**Crystals of the Cu3Au type: formation energy, density, transverse speed of sound and volume per atom**

The table holds calculated formation energy, density, transverse speed of sound and volume per atom. It covers 8 crystals of the Cu3Au type. The method is AM05, and the program is SIESTA 5.4.2.

\begin{tabular}{lrrrr}
\hline
crystal & formation energy (eV/atom) & density (g/cm³) & transverse speed of sound (km/s) & volume per atom (Å³) \\
\hline
NaPb3 & -0.1271 & 9.139 & 1.1 & 29.3 \\
NaSn3 & -0.1232 & 6.044 & 1.4 & 26.0 \\
NaIn3 & -0.0917 & 6.075 & 1.5 & 25.1 \\
NaCd3 & -0.0150 & 6.822 & 1.5 & 21.9 \\
Cu3Ag & 0.0946 & 9.763 & 2.3 & 12.7 \\
Ni3Au & 0.1440 & 12.925 & 2.4 & 12.0 \\
LiLa3 & 0.1564 & 5.470 & 1.2 & 32.2 \\
Co3Au & 0.2329 & 12.884 & 2.7 & 12.0 \\
\hline
\end{tabular}

The volumes per atom mostly run against the transverse speeds of sound. A crystal with a higher transverse speed of sound usually has a smaller volume per atom. LiLa3 and NaPb3 run against this tendency. The transverse speed of sound of LiLa3 is higher, at 1.2 km/s against 1.1 km/s. Yet its volume per atom is larger, at 32.2 Å³ against 29.3 Å³. The mean transverse speed of sound is 1.4 km/s for the 4 crystals that contain sodium. For the remaining crystals it is 2.1 km/s.